Band gap and net spin moment per atom across crystals that contain oxygen

We now look at 13 crystals that contain oxygen. Their band gap and net spin moment per atom, as given below, come from mBJ calculations carried out in VASP 6.6.1. We take the crystal structures as relaxed earlier with r2SCAN. The mean atomic mass is not a calculated result. It follows directly from the chemical formula.

```
crystal                band gap (eV)  net moment per atom (μB)  mean atomic mass (u)
CaCr4CoO8 (F-43m)               2.87                       1.1                    31
MnSO4 (Cmcm)                    4.03                       0.8                    25
CaMnO3 (Pnma)                   1.70                       0.6                    29
TiFePbBiO6 (Imm2)               1.89                       0.5                    62
TaFePb2O6 (C2/m)                1.67                       0.5                    75
CaMnC2O6 (R-3)                  4.43                       0.5                    22
ZrTiFe2Pb2Bi2O12 (C2)           2.01                       0.5                    64
Ba2LaRuO6 (R-3)                 1.64                       0.3                    61
Ba2NiWO6 (Fm-3m)                3.46                       0.2                    61
Hf2TiVO8 (Cm)                   2.52                       0.1                    49
MnO2 (P4_2nm)                   1.69                       0.0                    29
ZrNiO3 (R3c)                    4.29                       0.0                    40
TiNiO3 (R3c)                    2.85                       0.0                    31
```

The 3 crystals that contain calcium have a mean net spin moment per atom of 0.7 μB, while the others have a mean of 0.3 μB. For this set of crystals, the net spin moment per atom and the mean atomic mass vary without any clear link between them.

Whether every one of these crystals can be made is not something these calculations can answer. Some exist only as calculated structures.